I ran r2SCAN+D3(BJ) calculations in VASP for 14 sheets that contain sulfur, and the table gives the resulting ionisation energy, effective hole mass and effective electron mass.

```
crystal            form  ionisation energy (eV)  hole mass (mₑ)  electron mass (mₑ)
GaInS3         2 layers                   7.044             1.6               0.297
ZrHfSn2S8      2 layers                   6.947             0.4               0.686
ZrS2       single layer                   6.780             0.3               0.521
PtSn2S6    single layer                   6.613             0.5               0.751
ZrHf2TiS8  single layer                   6.578             0.2               0.591
Hf3SeS5    single layer                   6.543             0.3               0.434
In2SeS     single layer                   6.408             3.9               0.229
ZnPS3      single layer                   6.316             0.5               0.298
GaS            2 layers                   6.158             4.8               0.509
Zr2Se3S    single layer                   6.066             0.2               0.432
Hf2Se3S    single layer                   6.025             0.2               0.376
SiS2           3 layers                   5.849             0.6               0.274
Sb4Se3S3       2 layers                   5.454             0.9               0.236
Cu2SO4         3 layers                   5.190             6.1               0.757
```

Across these crystals, knowing the ionisation energy told little about the effective hole mass. GaInS3 had the highest ionisation energy in the table (7.044 eV), and Cu2SO4 had the lowest ionisation energy (5.190 eV).